**Comparing density of states near the Fermi level, maximum zone-centre phonon frequency without LO shift and minimum optical phonon frequency across crystals of two elements**

Below, the table shows the density of states near the Fermi level, maximum zone-centre phonon frequency without LO shift and minimum optical phonon frequency of 12 crystals of two elements, as we calculate them with LDA in VASP 6.6.1.

| crystal | DOS within 0.2 eV of the Fermi level (states/eV per atom) | max. phonon at Γ, no LO shift (cm⁻¹) | min. optical phonon at Γ (cm⁻¹) |
|---|---|---|---|
| TiTa (Cmmm) | 1.647 | 166.97 | 37 |
| TaNb3 (Fm-3m) | 1.401 | 214.41 | 148 |
| CuRu (P4/mmm) | 1.277 | 265.00 | 166 |
| AlRu3 (Fm-3m) | 1.251 | 312.47 | 212 |
| NbW (Cmmm) | 0.566 | 239.74 | 171 |
| NbMo2 (I4/mmm) | 0.509 | 264.59 | 194 |
| GaPt2 (P-62m) | 0.479 | 219.67 | 48 |
| OsB2 (P6_3/mmc) | 0.331 | 735.00 | 132 |
| SiC (P3m1) | 0.307 | 932.50 | 165 |
| MgZn (WC type) | 0.296 | 269.08 | 139 |
| AlCu (WC type) | 0.235 | 321.94 | 181 |
| NbN (WC type) | 0.123 | 560.99 | 535 |

The density of states near the Fermi level ranges from 0.123 states/eV per atom for NbN up to 1.647 states/eV per atom for TiTa. Crystals with a higher maximum zone-centre phonon frequency without LO shift tend to have a lower density of states near the Fermi level. CuRu does not follow this trend. Its maximum zone-centre phonon frequency without LO shift is higher than that of GaPt2 (265.00 cm⁻¹ against 219.67 cm⁻¹), but its density of states near the Fermi level is higher (1.277 states/eV per atom against 0.479 states/eV per atom). Likewise, AlRu3 does not follow the tendency when we compare it with NbMo2. Its maximum zone-centre phonon frequency without LO shift is higher, 312.47 cm⁻¹ against 264.59 cm⁻¹, but its density of states near the Fermi level is higher, 1.251 states/eV per atom against 0.509 states/eV per atom. The maximum zone-centre phonon frequency without LO shift is almost the same for CuRu (265.00 cm⁻¹) and NbMo2 (264.59 cm⁻¹). Their densities of states near the Fermi level, 1.277 states/eV per atom and 0.509 states/eV per atom, are clearly different.